# Calculated maximum atomic spin moment and band gap for crystals of space group R3 that contain oxygen

Calculated values of maximum atomic spin moment and band gap follow for 7 crystals of space group R3 that contain oxygen. Method: PBE+U. Program: VASP. The input structures had already been relaxed using PBEsol. Mean atomic mass is included for reference. It is derived from the formula alone.

| crystal | mean atomic mass (u) | max. spin moment of an atom (μB) | band gap (eV) |
|---|---|---|---|
| AlFe3O6 | 29 | 4.21 | 2.07 |
| GaFe3O6 | 33 | 4.21 | 2.03 |
| Ni3SeO6 | 35 | 1.80 | 0.81 |
| InFe3O6 | 38 | 4.22 | 2.05 |
| La2TiBiO6 | 63 | 0.45 | 0.62 |
| NiSnBi2O6 | 69 | 1.77 | 2.57 |
| NiPbBi2O6 | 78 | 1.75 | 1.61 |

The maximum atomic spin moment of InFe3O6 is the largest in the set (4.22 μB). The maximum atomic spin moment of La2TiBiO6 is the smallest (0.45 μB). In most cases, a higher mean atomic mass goes with a smaller maximum atomic spin moment. InFe3O6 and AlFe3O6 do not fit. With 38 u against 29 u, InFe3O6 has the higher mean atomic mass. Its maximum atomic spin moment, 4.22 μB, is nonetheless larger than that of AlFe3O6, 4.21 μB. The 3 crystals that contain iron have a mean maximum atomic spin moment of 4.21 μB. The others average 1.44 μB.